### Calculated density of states near the Fermi level, maximum shift of a host atom, outward shift of the neighbours and defect formation energy for point defects in crystals that contain hafnium

This memo covers 8 point defects in crystals that contain hafnium. For each one the table gives the density of states near the Fermi level, maximum shift of a host atom, outward shift of the neighbours and defect formation energy, calculated with PBE in VASP 6.6.1.

<table>
<tr><th>crystal</th><th>crystal structure</th><th>defect</th><th>DOS within 0.4 eV of the Fermi level (states/eV per atom)</th><th>max. shift of a host atom (Å)</th><th>mean outward shift of neighbours (Å)</th><th>defect formation energy (eV)</th></tr>
<tr><td>ZrHfH4</td><td>C2/m</td><td>Zr vacancy, cell of 23 atoms</td><td>0.23</td><td>0.024</td><td>0.012</td><td>2.4</td></tr>
<tr><td>HfTa2C3</td><td>P-3m1</td><td>Ta vacancy, cell of 23 atoms</td><td>0.25</td><td>0.072</td><td>0.059</td><td>5.4</td></tr>
<tr><td>ZrHfC2</td><td>R-3m</td><td>Hf-on-Zr antisite, cell of 28 atoms</td><td>0.15</td><td>0.013</td><td>-0.013</td><td>-0.2</td></tr>
<tr><td>Hf3TiN4</td><td>Pm-3m</td><td>N vacancy (next to 4 Hf and 2 Ti), cell of 31 atoms</td><td>0.39</td><td>0.030</td><td>0.029</td><td>3.1</td></tr>
<tr><td>HfWN2</td><td>P-6</td><td>W vacancy (6-fold site), cell of 35 atoms</td><td>0.25</td><td>0.106</td><td>0.091</td><td>2.6</td></tr>
<tr><td>HfTi2N3</td><td>P-3m1</td><td>Ti-on-Hf antisite, cell of 24 atoms</td><td>0.40</td><td>0.048</td><td>-0.025</td><td>0.0</td></tr>
<tr><td>ZrHfN2</td><td>P4/mmm</td><td>N vacancy (next to 4 Hf and 2 Zr), cell of 31 atoms</td><td>0.34</td><td>0.042</td><td>0.011</td><td>3.2</td></tr>
<tr><td>HfNbCN</td><td>P4/mmm</td><td>Nb-on-Hf antisite, cell of 32 atoms</td><td>0.36</td><td>0.029</td><td>0.011</td><td>1.2</td></tr>
</table>

The W vacancy in HfWN2 has the largest outward shift of the neighbours in the table, at 0.091 Å, and the Ti-on-Hf antisite in HfTi2N3 the smallest outward shift of the neighbours, at -0.025 Å. Sorting the table by defect formation energy puts most crystals in a similar order by outward shift of the neighbours, so a higher defect formation energy usually means a larger outward shift of the neighbours. I find that the N vacancy in ZrHfN2 and the W vacancy in HfWN2 break the tendency. The N vacancy in ZrHfN2 has the higher defect formation energy (3.2 eV to 2.6 eV), while its outward shift of the neighbours, 0.011 Å, is smaller than that of the W vacancy in HfWN2, 0.091 Å. For the defects, which are neutral, the energies assume exchange of atoms with the pure elements.